## Crystals that contain zinc: calculated band gaps

We calculate the band gaps of 8 crystals that contain zinc with TPSS in Quantum ESPRESSO, and the table below gives the results. All structures have already been relaxed with PBEsol, and we use them as they are. The column of mean atomic masses needs no calculation, since the formula fixes it.

| crystal | band gap (eV) | mean atomic mass (u) |
|---|---|---|
| MgZnNF (P-6m2) | 0.000 | 30.7 |
| MgZnAl4S8 (F-43m) | 2.795 | 32.4 |
| ZnAl2S4 (spinel) | 2.763 | 35.4 |
| MgZn3O4 (Amm2) | 1.327 | 35.6 |
| Ca4ZnCdN4 (Cmmm) | 0.362 | 39.4 |
| ZnS (P6_3mc) | 2.428 | 48.7 |
| CdZnS2 (Pm) | 1.575 | 60.5 |
| Zn2CdHgS4 (Cm) | 1.056 | 71.5 |

- No clear tendency connects band gap and mean atomic mass in the table.
- The band gap ranges from 0.000 eV for MgZnNF to 2.795 eV for MgZnAl4S8.
- Averaged over the 5 crystals that contain sulfur, the band gap is 2.123 eV, against 0.563 eV for the remaining crystals.